## Data brief: densities of crystals of two elements

Using rev-vdW-DF2 in VASP 6.6.1, the densities were calculated for 11 crystals of two elements, and the results are tabulated below. Unlike the other columns, the mean atomic mass comes from the formula alone.

| crystal | mean atomic mass (u) | density (g/cm³) |
|---|---|---|
| CuPt (P4/nmm) | 129.3 | 15.79 |
| Hf2N (P-6m2) | 123.7 | 13.10 |
| InTe (I4/mcm) | 121.2 | 6.27 |
| PdTe2 (CdI2 type) | 120.5 | 8.10 |
| NbRh (P4/mmm) | 97.9 | 10.44 |
| GaSb (zinc blende) | 95.7 | 5.40 |
| InAs (wurtzite) | 94.9 | 5.41 |
| Mg3Sb2 (P-3m1) | 63.3 | 4.00 |
| RhO2 (fluorite) | 45.0 | 7.70 |
| AlP (CsCl type) | 29.0 | 3.16 |
| BN (P6_3/mmc) | 12.4 | 2.33 |

Values of density range from 2.33 g/cm³ for BN to 15.79 g/cm³ for CuPt. On the whole, the density rises with the mean atomic mass. Compare GaSb with RhO2: the mean atomic mass is 95.7 u against 45.0 u, so higher for GaSb, while the density of GaSb is lower, 5.40 g/cm³ against 7.70 g/cm³. Volume per atom explains it: 29.4 Å³ for GaSb against 9.7 Å³ for RhO2. As density is mean atomic mass divided by that volume, this outweighs the heavier atoms of GaSb.